The band gaps of crystals of three elements

Using PySCF and HSE06, we obtained the band gaps of 10 crystals of three elements, listed in the table that follows. The crystal structures had been relaxed with PBE before these calculations. The mean atomic mass in the table is not a calculated quantity. It follows directly from the chemical formula.

```
crystal          structure  mean atomic mass (u)  band gap (eV)
BaZrO3    cubic perovskite                    55           4.49
Cs4I3Br              Im-3m                   124           4.47
Cs2PdCl4            P4/mmm                    73           3.19
Al2AsP                P3m1                    40           2.46
In2SeS              Pmn2_1                    85           1.84
Cd3HgS4                 Pm                    83           1.35
Pb2SeS                R-3m                   131           0.92
HgCdTe2             Pmn2_1                   142           0.38
Hg2TeSe              P-4m2                   152           0.00
Hg2TeSe               P3m1                   152           0.00
```

Crystals with a higher mean atomic mass mostly show a smaller band gap, although not every pair need follow this. Compare Cs4I3Br and Al2AsP. Cs4I3Br has the higher mean atomic mass, 124 u against 40 u, yet the band gap of Cs4I3Br, at 4.47 eV, is larger than the 2.46 eV of Al2AsP.